Below you'll find formation energy and lattice parameter a for 11 crystals of space group P6_3cm that contain oxygen. These are calculated values (PBE+U, run in VASP). Mean atomic mass is just worked out from the formula, so it isn't a computed result like the other columns.

```
crystal    formation energy (eV/atom)  mean atomic mass (u)  a (Å)
VCu8O6                         -0.770                  43.7  6.150
ErMnO3                         -3.089                  54.0  6.155
DyMnO3                         -3.067                  53.1  6.222
YMnO3                          -3.066                  38.4  6.216
MnTlO3                         -1.519                  61.5  6.128
K8CrO6                         -1.593                  30.7  7.080
MnInO3                         -1.990                  43.6  6.007
Na8CrO6                        -1.710                  22.1  6.368
Sc2V3InO9                      -2.810                  33.4  5.891
LuY2Mn3O9                      -3.083                  44.1  6.163
Li8CrO6                        -2.162                  13.6  5.550
```

The largest lattice parameter a here belongs to K8CrO6, at 7.080 Å. The smallest lattice parameter a belongs to Li8CrO6, at 5.550 Å. As far as this table goes, the lattice parameter a doesn't follow the formation energy in any consistent way. Down one group of the periodic table, Li8CrO6 5.550 Å, Na8CrO6 6.368 Å, K8CrO6 7.080 Å, the lattice parameter a climbs at each step.